**Change in volume per atom, substitution energy and distance to the site's neighbours of point defects in crystals that contain oxygen: calculated values**

Below are the change in volume per atom, substitution energy and distance to the site's neighbours of 7 point defects in crystals that contain oxygen, all calculated with PET-OMat-S using UPET 0.3.1.

| crystal | crystal structure | defect | change in volume (%) | substitution energy (eV) | mean distance to neighbours (Å) |
|---|---|---|---|---|---|
| Y2Si2O7 | C2/m | Al-doped, cell of 33 atoms | 1.30 | 1.76 | 1.7634 |
| Al2CdSO3 | R-3m | In-doped, cell of 28 atoms | 0.49 | 0.20 | 2.2498 |
| LiTaO3 | R3c | Ti-doped, cell of 40 atoms | -0.05 | 1.59 | 2.0029 |
| ZnSiO3 | R32 | Cu-doped, cell of 40 atoms | -0.21 | 2.12 | 1.9673 |
| Ti2ZnCdO6 | R3 | Ga-doped, cell of 40 atoms | -0.90 | -0.23 | 2.0746 |
| SnSiO4 | P-42_1m | Ga-doped, cell of 24 atoms | -2.33 | 0.65 | 2.0064 |
| LaBiO3 | R3c | Sn-doped, cell of 30 atoms | -2.88 | 0.09 | 2.1596 |

The distance to the site's neighbours is largest for In-doped Al2CdSO3 (2.2498 Å) and smallest for Al-doped Y2Si2O7 (1.7634 Å). The distance to the site's neighbours and the substitution energy tend to move in opposite directions in this set. An exception to this is In-doped Al2CdSO3. Its distance to the site's neighbours (2.2498 Å) is larger than that of Ga-doped Ti2ZnCdO6 (2.0746 Å), yet its substitution energy (0.20 eV) is higher than the -0.23 eV of Ga-doped Ti2ZnCdO6. Crystals that contain silicon (3 of them) average 1.9124 Å in distance to the site's neighbours, while the others average 2.1217 Å.

I treat the defects as neutral and give their energies for atoms exchanged with the pure elements.